Calculated maximum zone-centre phonon frequency without LO shift and effective hole mass across crystals that contain potassium

In what follows, 10 crystals that contain potassium are compared by their maximum zone-centre phonon frequency without LO shift and effective hole mass, all calculated with PBEsol in VASP 6.6.1.

```
crystal   structure  max. phonon at Γ, no LO shift (cm⁻¹)  hole mass (mₑ)
CsKCdSe2      P-4m2                                 144.0            1.14
K2PtI6       P4/mnc                                 183.0            0.60
K3TeF         Pm-3m                                 213.9            0.65
KMg4As2P     P4/mmm                                 319.9            0.59
KLiMgTe2      I-4m2                                 323.7            0.66
KZnP          P-6m2                                 328.6            0.24
KGaS2         I-42d                                 370.0            0.73
KBeSb        P6_3mc                                 497.7            0.31
K3SbO4        I-43m                                 678.1            3.76
KLiH2Se2      P-4m2                                2228.1            0.92
```

In this table the maximum zone-centre phonon frequency without LO shift and the effective hole mass show no clear relation. Of the crystals listed, KLiH2Se2 has the highest maximum zone-centre phonon frequency without LO shift, 2228.1 cm⁻¹, and CsKCdSe2 the lowest, 144.0 cm⁻¹.